## Computed band gap, electron affinity and ionisation energy for films that contain oxygen

The table we put together listed the band gap, electron affinity and ionisation energy of 9 films that contain oxygen, all calculated with HSEsol in VASP 6.6.1. We did not relax the structures in these runs. That had been done beforehand with PBEsol.

| crystal | crystal structure | film | band gap (eV) | electron affinity (eV) | ionisation energy (eV) |
|---|---|---|---|---|---|
| HfTiO4(110) | I4_1md | 4.7 Å | 5.49 | 3.510 | 9.003 |
| TiO2(100) | I4_1/amd | 7.5 Å | 3.83 | 4.457 | 8.286 |
| Mg2Si2SO5(100) | – | 12 Å, S at the surface | 3.68 | 2.983 | 6.665 |
| ZrO2(100) | P4_2/nmc | 8.9 Å | 4.53 | 1.597 | 6.129 |
| Al2CO(11-20) | P-6m2 | 3.5 Å | 3.10 | 3.018 | 6.117 |
| Cu2O(111) | Pn-3m | 4.9 Å | 2.04 | 4.066 | 6.111 |
| Ag2O(111) | Pn-3m | 5.4 Å | 1.65 | 4.415 | 6.068 |
| HfO2(010) | P2_12_12 | 10.3 Å | 3.65 | 1.605 | 5.259 |
| Ba2SO(11-20) | R-3m | 4.1 Å | 3.14 | 1.340 | 4.478 |

There was a rough trend: a larger band gap tended to come with a higher ionisation energy. Take HfO2(010) and Al2CO(11-20). HfO2(010) had a larger band gap (3.65 eV vs. 3.10 eV) but a lower ionisation energy (5.259 eV vs. 6.117 eV), which went against the trend.